**Maximum gap near the Fermi level and maximum atomic spin moment across point defects in crystals that contain nitrogen**

The maximum gap near the Fermi level and maximum atomic spin moment shown below for 12 point defects in crystals that contain nitrogen were calculated with r2SCAN+rVV10, with every run done in VASP 6.6.1. All calculations start from structures previously relaxed with r2SCAN.

| crystal | crystal structure | defect | max. gap near the Fermi level (eV) | max. spin moment of an atom (μB) |
|---|---|---|---|---|
| Ba2ZnN2 | I4/mmm | O interstitial, cell of 26 atoms | 0.521 | 0.266 |
| Li2MnN2 | P-3m1 | 12.5% C | 0.533 | 2.975 |
| Si3GeSn2N8 | Pm | H interstitial, cell of 29 atoms | 0.636 | 0.164 |
| SiGe2Sn3N8 | Pm | 16.7% V | 1.125 | 0.953 |
| Hf3N4 | I-43d | N interstitial, cell of 29 atoms | 1.207 | 0.244 |
| ZnGeN2 | R-3m | Ge vacancy, cell of 27 atoms | 1.480 | 0.296 |
| Si3Sn3N8 | C2 | Al-doped, cell of 28 atoms | 1.622 | 0.126 |
| AlGaB2N4 | Amm2 | N vacancy (next to 2 Al and 2 B), cell of 31 atoms | 1.723 | 0.170 |
| Si3Ge2SnN8 | Pm | Al-doped, cell of 28 atoms | 2.692 | 0.240 |
| Si5GeN8 | Pm | 20% Ga | 3.740 | 0.408 |
| BaSi6N8O | Imm2 | Al-doped, cell of 32 atoms | 4.459 | 0.113 |
| BN | wurtzite | B vacancy, cell of 47 atoms | 4.531 | 0.474 |

Across the table, the maximum atomic spin moment does not follow the maximum gap near the Fermi level in any obvious way.